The 7 crystals with the zinc-blende structure considered here were each calculated with PBEsol, using Quantum ESPRESSO 7.5, and their elastic constant C12, Young's modulus and lattice parameter a are collected in the table.

| crystal | C12 (GPa) | Young's modulus (GPa) | a (Å) |
|---|---|---|---|
| AgI | 32.19 | 18.29 | 6.4494 |
| HgTe | 37.13 | 37.45 | 6.5126 |
| AgCl | 38.63 | 6.85 | 5.8880 |
| CdO | 101.11 | 44.09 | 5.0664 |
| MgO | 106.61 | 121.42 | 4.5759 |
| ZnO | 134.49 | 106.78 | 4.5507 |
| TiC | 163.16 | 95.67 | 4.6852 |

The lattice parameter a ranges from 4.5507 Å for ZnO to 6.5126 Å for HgTe. Crystals with a larger lattice parameter a tend to have a lower elastic constant C12, although the trend is not without exceptions.

HgTe and AgI go against this tendency. HgTe has the larger lattice parameter a of the two (6.5126 Å against 6.4494 Å). Yet its elastic constant C12 is higher: 37.13 GPa against 32.19 GPa. Taking separately the 3 crystals that contain oxygen, one finds a mean lattice parameter a of 4.7310 Å for them and of 5.8838 Å for the rest.